### Crystals of space group Im-3m: elastic constant C11, volume per atom and transverse speed of sound

The table below lists 13 crystals of space group Im-3m. For each crystal it gives the elastic constant C11, volume per atom and transverse speed of sound. All values were calculated with SevenNet-0 in SevenNet.

| crystal | C11 (GPa) | volume per atom (Å³) | transverse speed of sound (km/s) |
|---|---|---|---|
| In4Pt | 79 | 25.7 | 0.984 |
| Ta7In | 202 | 18.6 | 1.031 |
| FeMo7 | 309 | 15.5 | 1.315 |
| V3Sb7 | 96 | 22.4 | 1.626 |
| Al7Pt3 | 165 | 17.1 | 1.632 |
| Ta3NbAl12 | 145 | 16.0 | 1.659 |
| W3Sb7 | 154 | 22.4 | 1.713 |
| AgMo7 | 264 | 16.0 | 1.773 |
| Hf3NbAl12 | 127 | 16.8 | 1.911 |
| Nb4Co7Ge6 | 288 | 13.5 | 2.615 |
| Ba4Sn3PbO12 | 230 | 15.1 | 3.242 |
| Ba4HfSn3O12 | 257 | 14.7 | 3.442 |
| Ba4ZrSn3O12 | 256 | 14.9 | 3.548 |

Now compare the elastic constant C11 with the volume per atom. Crystals with a higher elastic constant C11 mostly have a smaller volume per atom. This is a tendency, not a strict rule. The trend has exceptions, and Ta7In and Ta3NbAl12 are one example. Ta7In has a higher elastic constant C11 than Ta3NbAl12 (202 GPa versus 145 GPa). Still, the volume per atom of Ta7In is larger (18.6 Å³ versus 16.0 Å³). The elastic constant C11 is highest for FeMo7. Its value is 309 GPa. The elastic constant C11 is lowest for In4Pt. Its value is 79 GPa.